## Crystals of space group Cmcm, calculated volume per atom and band gap

The volume per atom and band gap of 6 crystals of space group Cmcm in this table come from rev-vdW-DF2 calculations in CP2K 2026.2. The mean atomic mass is not a calculated result. It follows from the formula.

```
crystal  mean atomic mass (u)  volume per atom (Å³)  band gap (eV)
V2O5                       26                  14.5           2.07
CoB                        35                   7.8           0.00
Nb2O5                      38                  14.3           2.63
MoB                        53                  10.4           0.00
Ta2O5                      63                  13.9           3.28
AlWB                       74                  11.6           0.00
```

The band gap and the volume per atom tend to rise together: a larger band gap mostly comes with a larger volume per atom. The trend fails for Ta2O5 against V2O5. Band gap: 3.28 eV and 2.07 eV. Volume per atom: 13.9 Å³ and 14.5 Å³. So Ta2O5 has the larger band gap, yet its volume per atom is smaller. Down one group the band gap rises steadily, as the series V2O5 2.07 eV, Nb2O5 2.63 eV, Ta2O5 3.28 eV shows.